### The product of resistivity and mean free path, c-axis Drude plasma energy and Young's modulus of crystals that contain vanadium as calculated

Using the unnamed code with PBEsol, the product of resistivity and mean free path, c-axis Drude plasma energy and Young's modulus were calculated for 12 crystals that contain vanadium, and the table below presents them side by side.

| crystal | structure | resistivity × mean free path (×10⁻¹⁶ Ω m²) | c-axis Drude plasma energy (eV) | Young's modulus (GPa) |
|---|---|---|---|---|
| VB2 | P6/mmm | 7.08 | 6.71 | 599.09 |
| VMo2N3 | R32 | 7.01 | 6.70 | 570.94 |
| VSi2 | I4/mmm | 11.47 | 4.29 | 328.90 |
| TaVCN | P-6m2 | 9.20 | 7.32 | 277.98 |
| HfVGe2 | P4/mmm | 14.29 | 3.66 | 79.73 |
| VWCN | P3m1 | 32.04 | 2.02 | 652.48 |
| Nb2VC3 | P-3m1 | 8.66 | 5.59 | 514.06 |
| ZrTiVC2 | R3m | 12.69 | 3.16 | 186.75 |
| TaNbVN3 | P-6 | 26.24 | 2.71 | 439.80 |
| NbVCO | P3m1 | 15.00 | 2.73 | 339.08 |
| VIrRuGe | P4mm | 7.38 | 6.01 | 233.33 |
| VWSi4 | P4/mmm | 18.80 | 2.59 | 411.97 |

The two ends of the table in Young's modulus are VWCN, with 652.48 GPa, and HfVGe2, with 79.73 GPa, the former having the highest Young's modulus and the latter the lowest Young's modulus. The c-axis Drude plasma energy does not appear to follow the Young's modulus in any clear way for these crystals.